The Young's modulus, Debye temperature, elastic constant C11 and mean nearest-neighbour distance of the 12 crystals with the rock-salt structure in the following table are calculated values, obtained with SevenNet-l3i5 as implemented in SevenNet 0.13.0.

```
crystal  Young's modulus (GPa)  elastic Debye temperature (K)  C11 (GPa)  mean nearest-neighbour distance (Å)
VC                       389.4                         814.54      669.5                               2.0807
TaC                      405.2                         491.88      661.1                               2.2407
TiC                      402.7                         887.98      491.7                               2.1676
ErS                       90.4                         248.78      202.3                               2.7330
GdP                      113.3                         298.65      174.6                               2.8638
GdAs                      92.7                         246.86      154.4                               2.9462
GdSb                      69.2                         199.79      137.9                               3.1351
InP                       70.7                         259.46      123.9                               2.7703
SnS                       58.6                         239.25      123.3                               2.9224
GdBi                      51.9                         151.88      113.5                               3.2038
CdSe                      71.4                         233.43      102.6                               2.8747
PbSe                      55.6                         176.01      102.1                               3.1101
```

At one end of the range stands GdBi, whose mean nearest-neighbour distance of 3.2038 Å is the largest in the table, and at the other end VC, with 2.0807 Å. In general, a larger mean nearest-neighbour distance goes along with a lower Debye temperature in this set. The tendency does not hold for every pair. GdP has the larger mean nearest-neighbour distance (2.8638 Å against 2.7330 Å for ErS), yet its Debye temperature of 298.65 K is higher than that of ErS, at 248.78 K. GdAs and CdSe likewise depart from the tendency, since GdAs has the larger mean nearest-neighbour distance (2.9462 Å versus 2.8747 Å) while its Debye temperature of 246.86 K is higher than the 233.43 K found for CdSe. Going down the group in the series GdP 2.8638 Å, GdAs 2.9462 Å, GdSb 3.1351 Å, GdBi 3.2038 Å, the mean nearest-neighbour distance rises at each step.